For 9 crystals that contain silicon, volume per atom and density were calculated with LDA in CP2K 2026.2 and are tabulated below. Mean atomic masses derive from the chemical formulas, not from the calculations.

```
crystal,structure,mean atomic mass (u),volume per atom (Å³),density (g/cm³)
Sc2Si2O7,C2/m,23.5,11.1,3.50
Si3C2,Imm2,21.7,11.7,3.08
CoSi2,CdI2 type,38.4,11.7,5.44
TiCo6SiGe5,P6mm,61.0,12.0,8.45
Si5GeC2,Cm,29.6,14.7,3.35
CaGaSiH,P3m1,34.7,15.9,3.62
SiSe2,P6_3/mmc,62.0,19.5,5.29
Si2GeSnO8,P-4m2,31.3,19.8,2.62
SiGe3,P-3m1,61.5,21.2,4.82
```

Extremes of density: TiCo6SiGe5 at 8.45 g/cm³ and Si2GeSnO8 at 2.62 g/cm³. Density and mean atomic mass tend to increase together across the table.

Sc2Si2O7 and Si2GeSnO8 run against this trend. The density of Sc2Si2O7 is higher (3.50 g/cm³ against 2.62 g/cm³), but its mean atomic mass is lower (23.5 u against 31.3 u). Si2GeSnO8 has heavier atoms than Sc2Si2O7, yet a lower density. The reason is its volume per atom of 19.8 Å³, compared with 11.1 Å³. The trend also fails for CoSi2 versus SiGe3, where the higher density of CoSi2 (5.44 g/cm³ vs. 4.82 g/cm³) is accompanied by a lower mean atomic mass (38.4 u vs. 61.5 u). More room per atom (21.2 Å³, against 11.7 Å³ for CoSi2) makes SiGe3 the less dense crystal, despite its heavier atoms.